This table gives the mean nearest-neighbour distance and formation energy of 11 crystals of space group I4/mmm. All values were calculated with LDA using VASP.

| crystal | mean nearest-neighbour distance (Å) | formation energy (eV/atom) |
|---|---|---|
| Ba2GaInO4F2 | 2.1436 | −2.814 |
| YSc2N3 | 2.1978 | −2.177 |
| NaBrF | 2.2503 | −1.947 |
| ScZr2C3 | 2.3063 | −0.721 |
| CuPd3 | 2.6570 | −0.049 |
| KAg2BN2 | 1.9326 | −0.047 |
| MoAs2 | 2.7212 | −0.038 |
| Ta3Cu4 | 2.5600 | 0.077 |
| NaZn2Al2 | 2.6693 | 0.079 |
| Ru8W | 2.6435 | 0.097 |
| CsZn2Al2 | 2.8126 | 0.200 |

I obtain the highest formation energy for CsZn2Al2, with 0.200 eV/atom, and the lowest for Ba2GaInO4F2, with −2.814 eV/atom. Looking at the formation energies and mean nearest-neighbour distances together, a higher formation energy is mostly accompanied by a larger mean nearest-neighbour distance. This does not hold for KAg2BN2 and NaBrF. Although the formation energy of KAg2BN2 is higher (−0.047 eV/atom compared with −1.947 eV/atom), its mean nearest-neighbour distance of 1.9326 Å is smaller than the 2.2503 Å of NaBrF. Another exception concerns Ru8W and MoAs2. Although the formation energy of Ru8W is higher (0.097 eV/atom compared with −0.038 eV/atom), its mean nearest-neighbour distance (2.6435 Å) is smaller than that of MoAs2 (2.7212 Å).